## Films with (11-20) faces and their calculated minimum direct gap and ionisation energy

Gathered in the table are 9 films with (11-20) faces, together with their minimum direct gap and ionisation energy as calculated with the unnamed plane-wave code using HISS. Before these calculations, all structures were relaxed using r2SCAN.

```
crystal,crystal structure,film,minimum direct gap (eV),ionisation energy (eV)
PbTe(11-20),NiAs type,13.5 Å,1.25,4.86
ZnMoN2(11-20),P6_3/mmc,4.3 Å,1.18,4.89
Al3InBAs5(11-20),R3m,5.9 Å,0.80,5.22
MgZn2N2(11-20),P-3m1,6.6 Å,2.48,5.30
Ga4BSb2As3(11-20),R3m,8.0 Å,1.57,5.31
Ca2SF2(11-20),P-3m1,9.7 Å,4.31,5.49
CuSiAsS(11-20),R3m,9.4 Å,1.51,6.01
Al3GaP2N2(11-20),P3m1,7.0 Å,2.79,6.06
GaInF6(11-20),R-3,5.2 Å,7.29,12.33
```

Of the crystals in the table, GaInF6(11-20) has the largest minimum direct gap, at 7.29 eV, while Al3InBAs5(11-20) has the smallest, at 0.80 eV. Taken together, the entries show the minimum direct gap growing with the ionisation energy in most cases, so that a higher ionisation energy mostly goes with a larger minimum direct gap. One departure from the trend concerns Al3InBAs5(11-20) and PbTe(11-20). Although the ionisation energy of Al3InBAs5(11-20) is higher, at 5.22 eV compared with 4.86 eV, its minimum direct gap is smaller, 0.80 eV against 1.25 eV. A similar exception appears for CuSiAsS(11-20) and MgZn2N2(11-20). Here CuSiAsS(11-20) shows the higher ionisation energy (6.01 eV versus 5.30 eV), and yet the minimum direct gap of CuSiAsS(11-20), 1.51 eV, is smaller than the 2.48 eV obtained for MgZn2N2(11-20). The 3 crystals that contain gallium have a mean minimum direct gap of 3.88 eV, compared with 1.92 eV for the remainder.